Table of band gap and density for crystals of space group Pmc2_1

This section reports band gap and density of 17 crystals of space group Pmc2_1, computed with LDA in CP2K. Mean atomic masses follow from the formula of each crystal and are not results of the calculations.

```
crystal    mean atomic mass (u)  band gap (eV)  density (g/cm³)
BiSb2I2Cl                123.62           0.00             6.20
ZnCdTe2                  108.25           0.94             5.93
Sb2PI2Cl                  93.96           0.36             5.40
Zn2TeSe                   84.33           1.05             5.72
Cd2SeS                    83.96           0.63             5.38
Mo2AsP                    74.45           0.00             8.34
Ge2SeS                    64.07           0.38             5.24
VCrAs2                    63.20           0.00             7.59
GaAlAs2                   61.64           1.02             4.60
MnNiSeS                   56.17           0.00             5.65
Fe2SeS                    55.68           0.00             7.42
GaInN2                    53.14           0.56             6.73
ScInN2                    46.95           1.82             5.39
InAlN2                    42.45           1.49             5.64
FeNiB2                    34.04           0.00             7.58
MgZnO2                    30.42           1.95             4.34
AlBN2                     16.45           4.10             3.49
```

The 3 crystals that contain aluminium have a mean band gap of 2.20 eV. For the others the mean is 0.55 eV. There is a tendency for the density to be lower in crystals whose band gap is larger, with some exceptions. Zn2TeSe and Ge2SeS do not follow this tendency. Zn2TeSe has the larger band gap (1.05 eV against 0.38 eV), but its density (5.72 g/cm³) is higher than that of Ge2SeS (5.24 g/cm³). Another case: with band gap values of 0.94 eV for ZnCdTe2 and 0.36 eV for Sb2PI2Cl, ZnCdTe2 has the larger band gap, while its density of 5.93 g/cm³ is higher than the value of 5.40 g/cm³ found for Sb2PI2Cl.

These calculations do not establish whether all of these crystals can be made. Some exist only on paper.